Here we collect the effective electron mass and band gap of 9 crystals of four elements. The values come from calculations with PBE, run in VASP 6.6.1. The formula alone gives the mean atomic mass. No calculation is needed for it.

```
crystal,electron mass (mₑ),mean atomic mass (u),band gap (eV)
SrCaZr2O6 (Pmm2),0.663,41,3.360
KLiTa2O6 (R3),0.656,50,2.709
Li2Al2TeSe3 (C2),0.299,54,2.634
ZnAl4CdO8 (C2/m),0.302,30,2.421
ZrSiSn2O8 (C2/m),0.304,40,2.147
ScAl2Ga2N5 (P1),0.409,31,1.909
Na2NbSbO6 (P4/mmm),0.245,36,0.794
YSc3Al2N6 (Cm),0.320,30,0.613
AlGaSeO6 (P-42_1m),0.259,30,0.526
```

The smallest band gap belongs to AlGaSeO6 (0.526 eV). The largest belongs to SrCaZr2O6 (3.360 eV). The band gap tends to follow the mean atomic mass. When the mean atomic mass is higher, the band gap is mostly larger. An exception is Na2NbSbO6. Its mean atomic mass of 36 u is higher than the 30 u of ZnAl4CdO8. Its band gap of 0.794 eV is smaller than the 2.421 eV of ZnAl4CdO8.